### Computed distance to the site's neighbours, change in volume per atom and maximum gap near the Fermi level of cadmium-doped crystals

For 17 cadmium-doped crystals we compute the distance to the site's neighbours, change in volume per atom and maximum gap near the Fermi level with r2SCAN in the unnamed plane-wave code. The table gives the values.

| crystal | crystal structure | defect | mean distance to neighbours (Å) | change in volume (%) | max. gap near the Fermi level (eV) |
|---|---|---|---|---|---|
| ZnGa2O4 | spinel | Cd-doped, cell of 56 atoms | 2.1126 | 1.32 | 3.1 |
| Cu2ZnSnS4 | Pmn2_1 | Cd-doped, cell of 32 atoms | 2.5248 | 1.75 | 0.6 |
| LiNb3O8 | Cmcm | Cd-doped, cell of 48 atoms | 2.0442 | 2.25 | 3.1 |
| GaF3 | R-3c | Cd-doped, cell of 32 atoms | 2.1100 | 2.94 | 5.5 |
| CuBSe2 | I-42d | Cd-doped, cell of 40 atoms | 2.5818 | 2.09 | 1.7 |
| Mg2InAgTe4 | I-42m | Cd-doped, cell of 40 atoms | 2.8268 | -0.15 | 1.6 |
| ZnSe | zinc blende | Cd-doped, cell of 54 atoms | 2.6058 | 0.92 | 1.8 |
| ZnGa2S4 | P-42m | Cd-doped, cell of 28 atoms | 2.5055 | 2.24 | 2.4 |
| CaGa2O4 | spinel | Cd-doped, cell of 28 atoms | 2.1383 | -0.63 | 3.1 |
| NbAu3Te4 | P-43m | Cd-doped, cell of 32 atoms | 2.7972 | 2.06 | 0.6 |
| ZnAlInO4 | Imma | Cd-doped, cell of 28 atoms | 2.1930 | 0.27 | 2.2 |
| ZnH4SeN2 | P2_1 | Cd-doped, cell of 32 atoms | 2.3266 | 3.79 | 2.7 |
| AgInTe2 | I-42d | Cd-doped, cell of 32 atoms | 2.8252 | -0.51 | 0.6 |
| ZnWO4 | P2/c | Cd-doped, cell of 24 atoms | 2.2361 | 3.72 | 3.4 |
| Al2GaB2N5 | R3m | Cd-doped, cell of 40 atoms | 2.0709 | 1.86 | 2.7 |
| ScVO4 | I4_1/a | Cd-doped, cell of 24 atoms | 2.3079 | 11.73 | 1.5 |
| AlGa2InAs4 | P-4m2 | Cd-doped, cell of 32 atoms | 2.6144 | -0.22 | 0.8 |

- Cd-doped Mg2InAgTe4 gives the largest distance to the site's neighbours, 2.8268 Å. At the other end, Cd-doped LiNb3O8 gives 2.0442 Å.
- Sorting by distance to the site's neighbours, we find that the maximum gap near the Fermi level mostly falls as the distance to the site's neighbours rises.
- Cd-doped ZnWO4 departs from this tendency. Its distance to the site's neighbours is larger than that of Cd-doped Al2GaB2N5 (2.2361 Å against 2.0709 Å), but its maximum gap near the Fermi level is larger (3.4 eV against 2.7 eV).
- Cd-doped Mg2InAgTe4 and Cd-doped Cu2ZnSnS4 also depart from the tendency. Cd-doped Mg2InAgTe4 has the larger distance to the site's neighbours of the two, at 2.8268 Å against 2.5248 Å, yet its maximum gap near the Fermi level of 1.6 eV is larger than the 0.6 eV of Cd-doped Cu2ZnSnS4.
- Averaging over the 3 crystals that contain tellurium, we obtain a distance to the site's neighbours of 2.8164 Å. The remaining crystals average 2.3123 Å.